Crystals of space group P3m1: density of states near the Fermi level, net spin moment per atom and degree of spin polarisation near the Fermi level

Here are 8 crystals of space group P3m1 with their density of states near the Fermi level, net spin moment per atom and degree of spin polarisation near the Fermi level. The values were calculated with r2SCAN, using GPAW. The crystal structures themselves had been relaxed beforehand with a different method, rev-vdW-DF2. I should add that the mean atomic mass was not calculated in the runs. You get it from the formula alone.

```
crystal    mean atomic mass (u)  DOS within 0.2 eV of the Fermi level (states/eV per atom)  net moment per atom (μB)  degree of spin polarisation (%)
VMoTe3Se                    101                                                       0.16                      0.16                               65
VPt2Se3S3                    86                                                       0.27                      0.13                               71
HfVSnSe6                     91                                                       0.29                      0.12                               73
VPtSnSe6                     93                                                       0.34                      0.14                               74
VGe2SbTe5                   106                                                       0.39                      0.24                               84
CrTeSe                       86                                                       0.42                      0.82                               40
InFeTeSe                     94                                                       0.43                      0.70                               51
PdReSe2S2                    86                                                       0.56                      0.22                               49
```

Of the crystals in the table, PdReSe2S2 has the highest density of states near the Fermi level (0.56 states/eV per atom) and VMoTe3Se the lowest density of states near the Fermi level (0.16 states/eV per atom). As a rough guide, the crystals whose density of states near the Fermi level is higher are mostly also the ones whose net spin moment per atom is larger. The tendency does not hold for HfVSnSe6 and VMoTe3Se. Although HfVSnSe6 has a higher density of states near the Fermi level (0.29 states/eV per atom against 0.16 states/eV per atom), its net spin moment per atom (0.12 μB) is smaller than that of VMoTe3Se (0.16 μB). If you separate out the 5 crystals that contain vanadium, their mean density of states near the Fermi level is 0.29 states/eV per atom, compared with 0.47 states/eV per atom for the rest.